# Crystals that contain nitrogen: effective electron mass and effective hole mass

The table below lists effective electron mass and effective hole mass for 7 crystals that contain nitrogen, calculated with LDA (VWN) in FLEUR MaX-R8.1. These calculations start from structures relaxed earlier with PBE. The mean atomic masses were worked out from the formulas alone.

<table>
<tr><th>crystal</th><th>structure</th><th>electron mass (mₑ)</th><th>hole mass (mₑ)</th><th>mean atomic mass (u)</th></tr>
<tr><td>YAlN2</td><td>P4/mmm</td><td>0.075</td><td>0.2</td><td>36</td></tr>
<tr><td>GaAlN2</td><td>P3m1</td><td>0.230</td><td>0.7</td><td>31</td></tr>
<tr><td>Ca6BiSbN2</td><td>Fm-3m</td><td>0.147</td><td>0.1</td><td>60</td></tr>
<tr><td>YAlGaN3</td><td>P3m1</td><td>0.376</td><td>0.6</td><td>38</td></tr>
<tr><td>YAlInN3</td><td>P3m1</td><td>0.415</td><td>0.7</td><td>45</td></tr>
<tr><td>ZnSiN2</td><td>R3m</td><td>0.222</td><td>0.6</td><td>30</td></tr>
<tr><td>InAlN2</td><td>P3m1</td><td>0.137</td><td>0.4</td><td>42</td></tr>
</table>

Crystals with a larger effective hole mass tend to have a larger effective electron mass as well, though not in every case. The tendency does not hold for YAlN2 and Ca6BiSbN2. Although YAlN2 has the larger effective hole mass, 0.2 mₑ compared with 0.1 mₑ, its effective electron mass of 0.075 mₑ is smaller than the 0.147 mₑ of Ca6BiSbN2. The largest effective electron mass in the table belongs to YAlInN3 (0.415 mₑ), the smallest to YAlN2 (0.075 mₑ).